We calculated minimum direct gap, formation energy and effective hole mass for 13 crystals of space group P2/m. The runs used PBEsol in GPAW 26.7.0. Results are in the table. Unlike the other columns, mean atomic mass is not a calculated value. It is set by the formula. Not every crystal here is known to be possible to make. Some exist only on paper. Calculations of this kind do not settle that.

\begin{tabular}{lrrrr}
\hline
crystal & minimum direct gap (eV) & formation energy (eV/atom) & mean atomic mass (u) & hole mass (mₑ) \\
\hline
NaMgHCl2 & 4.4 & -1.310 & 23.8 & 1.7 \\
SiGe3O8 & 2.1 & -1.986 & 31.2 & 1.3 \\
Si2GeSnO8 & 2.4 & -2.158 & 31.3 & 1.3 \\
HfTi3O8 & 2.0 & -3.167 & 37.5 & 2.2 \\
NaMgHBr2 & 3.8 & -1.150 & 41.6 & 1.2 \\
KSc2AgS4 & 1.2 & -1.485 & 45.6 & 0.4 \\
HfSn3O8 & 1.6 & -2.198 & 55.2 & 1.5 \\
KSc2AgSe4 & 0.9 & -1.306 & 69.1 & 0.3 \\
NaLaCd4P4 & 0.9 & -0.497 & 73.5 & 0.2 \\
ScAg2BiS4 & 1.2 & -0.722 & 74.7 & 0.2 \\
KSc2AgTe4 & 0.4 & -0.939 & 93.4 & 0.2 \\
CaLuScTe2Se2 & 0.5 & -1.582 & 96.2 & 0.3 \\
NaLaMg4Bi4 & 0.5 & -0.481 & 109.5 & 0.2 \\
\hline
\end{tabular}

The minimum direct gap of NaMgHCl2 is the largest in the set (4.4 eV). The minimum direct gap of KSc2AgTe4 is the smallest (0.4 eV). In most cases, a larger minimum direct gap goes with a lower mean atomic mass.

The trend fails for NaMgHBr2 and SiGe3O8. Of the two, NaMgHBr2 has the larger minimum direct gap, at 3.8 eV against 2.1 eV. Yet its mean atomic mass of 41.6 u is higher than the 31.2 u of SiGe3O8. Mean minimum direct gap: 2.9 eV for the 3 crystals that contain magnesium, 1.3 eV for the rest. The minimum direct gap decreases step by step down the group: KSc2AgS4 1.2 eV, KSc2AgSe4 0.9 eV, KSc2AgTe4 0.4 eV.